# Density of states near the Fermi level and change in volume per atom of point defects in crystals that contain tungsten

This table contains 6 point defects in crystals that contain tungsten. Their density of states near the Fermi level and change in volume per atom were computed with HSEsol in the unnamed code.

```
crystal   crystal structure                      defect  DOS within 0.4 eV of the Fermi level (states/eV per atom)  change in volume (%)
Ta15W                 Pm-3m  Zr-doped, cell of 32 atoms                                                       1.03                 0.686
Al2WMo5               P-4m2  Mn-doped, cell of 32 atoms                                                       0.38                -1.125
WN                  WC type   F-doped, cell of 36 atoms                                                       0.32                 2.498
NbWSi2C4               P3m1   B-doped, cell of 32 atoms                                                       0.24                 0.876
WSi2                 I4/mmm  Na-doped, cell of 48 atoms                                                       0.10                 0.908
Rh2WO6             P4_2/mnm  Cr-doped, cell of 36 atoms                                                       0.03                -1.657
```

No clear relation between the density of states near the Fermi level and the change in volume per atom is apparent in this table. The highest density of states near the Fermi level in the table is found for Zr-doped Ta15W (1.03 states/eV per atom), the lowest for Cr-doped Rh2WO6 (0.03 states/eV per atom).